Results for films with (110) faces that contain sulfur: mean nearest-neighbour distance, surface energy, electron affinity and minimum direct gap

The table below lists the mean nearest-neighbour distance, surface energy, electron affinity and minimum direct gap of 10 films with (110) faces that contain sulfur, calculated with PBEsol in the unnamed plane-wave code.

| crystal | crystal structure | film | mean nearest-neighbour distance (Å) | surface energy (J/m²) | electron affinity (eV) | minimum direct gap (eV) |
|---|---|---|---|---|---|---|
| Na2PS3(110) | C2/m | 5.6 Å | 2.283 | 0.18 | 2.08 | 3.2 |
| BaTiS4(110) | C2/c | 12.7 Å | 2.305 | 0.27 | 3.53 | 1.3 |
| Pb7Se2S5(110) | C2/m | 8.2 Å | 2.734 | 0.44 | 3.72 | 1.0 |
| Cu2SiS3(110) | Cmc2_1 | 10.9 Å | 2.149 | 0.45 | 4.34 | 1.4 |
| CdS(110) | zinc blende | 14.4 Å | 2.488 | 0.43 | 4.57 | 1.4 |
| TaAgS3(110) | Cmcm | 9.7 Å | 2.427 | 0.90 | 5.17 | 0.3 |
| Cs2Pt3Se2S2(110) | Fmm2 | 5.6 Å | 2.531 | 0.74 | 3.15 | 0.3 |
| SiS2(110) | I-42d | 7.8 Å | 2.070 | 0.70 | 4.43 | 2.3 |
| Pb2SeS(110) | P4mm | 18.4 Å | 2.824 | 0.26 | 3.67 | 0.7 |
| AgGaS2(110) | I-42d | 10.0 Å | 2.301 | 0.43 | 4.31 | 1.7 |

There was a general trend in the table for the mean nearest-neighbour distance to be smaller when the minimum direct gap was larger. Pb7Se2S5(110) and TaAgS3(110) went against the tendency. The minimum direct gap was larger for Pb7Se2S5(110) (1.0 eV) than for TaAgS3(110) (0.3 eV), while the mean nearest-neighbour distance of Pb7Se2S5(110) (2.734 Å) was larger than that of TaAgS3(110) (2.427 Å).